## Calculated longitudinal speed of sound, estimated Vickers hardness and Poisson's ratio of crystals that contain indium

The longitudinal speed of sound, estimated Vickers hardness and Poisson's ratio reported here for 13 crystals that contain indium are calculated values. They were obtained with VASP 6.6.1, using PBE.

```
crystal       structure  longitudinal speed of sound (km/s)  estimated Vickers hardness (GPa)  Poisson's ratio
Al3Ga2InP6           Cm                                6.41                               6.8           0.2532
GaInAsP      I2_12_12_1                                4.72                               5.4           0.2541
Ga2In2AsP3         Cmm2                                4.96                               5.6           0.2556
Al2GaInSb4           Cm                                4.09                               3.9           0.2559
GaInSbAs            R3m                                3.93                               4.0           0.2617
AlGaIn2Sb4           Cm                                3.77                               3.5           0.2625
Al4InP5             R3m                                6.86                               6.5           0.2652
AlInAs2             R3m                                4.64                               4.8           0.2658
AlInSbAs           Pmm2                                4.21                               4.0           0.2680
GaIn5As6             Cm                                4.02                               4.0           0.2748
In3SbAsP           Imm2                                3.91                               3.6           0.2806
In4Sb2AsP            Pm                                3.69                               3.2           0.2904
InN         zinc blende                                5.34                               7.8           0.3135
```

- Where the longitudinal speed of sound is higher, the estimated Vickers hardness is mostly higher too.
- Counter to this tendency, the estimated Vickers hardness of Al2GaInSb4 (3.9 GPa) is lower than that of GaInSbAs (4.0 GPa), even though the longitudinal speed of sound of Al2GaInSb4 is higher (4.09 km/s vs 3.93 km/s).
- Al4InP5 and InN constitute a further exception. The longitudinal speed of sound of Al4InP5 (6.86 km/s) is higher than that of InN (5.34 km/s), but its estimated Vickers hardness (6.5 GPa) is lower than that of InN (7.8 GPa).
- The highest longitudinal speed of sound in the table is found for Al4InP5, at 6.86 km/s, and the lowest for In4Sb2AsP, at 3.69 km/s.
- The mean longitudinal speed of sound amounts to 3.93 km/s for the 6 crystals that contain antimony and to 5.28 km/s for all other crystals in the table.